## Effective electron mass and lattice parameter a of crystals of space group R3

The table below lists the effective electron mass and lattice parameter a of 9 crystals of space group R3, as calculated with r2SCAN+rVV10 in the unnamed plane-wave code. Unlike the other quantities, the mean atomic mass is not calculated but derived from the chemical formula.

| crystal | electron mass (mₑ) | mean atomic mass (u) | a (Å) |
|---|---|---|---|
| YSc2AlO6 | 1.695 | 30.2 | 5.30 |
| Cr2SiGeS6 | 1.444 | 39.7 | 5.97 |
| Li2NbBiO6 | 0.683 | 41.2 | 5.33 |
| Li2BiAsO6 | 0.507 | 39.4 | 5.15 |
| LaAl2GaO6 | 0.395 | 35.9 | 5.17 |
| ScIn3O6 | 0.288 | 48.5 | 5.45 |
| Zn2SiSnO6 | 0.282 | 37.4 | 5.05 |
| AlGa2InO6 | 0.273 | 37.7 | 5.05 |
| Zn2GeSnO6 | 0.237 | 41.8 | 5.14 |

The effective electron mass is largest for YSc2AlO6, at 1.695 mₑ, and smallest for Zn2GeSnO6, at 0.237 mₑ. Crystals with a larger effective electron mass tend, on the whole, to have a larger lattice parameter a as well. YSc2AlO6 departs from this trend. Its effective electron mass is larger than that of ScIn3O6 (1.695 mₑ against 0.288 mₑ), yet its lattice parameter a is smaller (5.30 Å against 5.45 Å).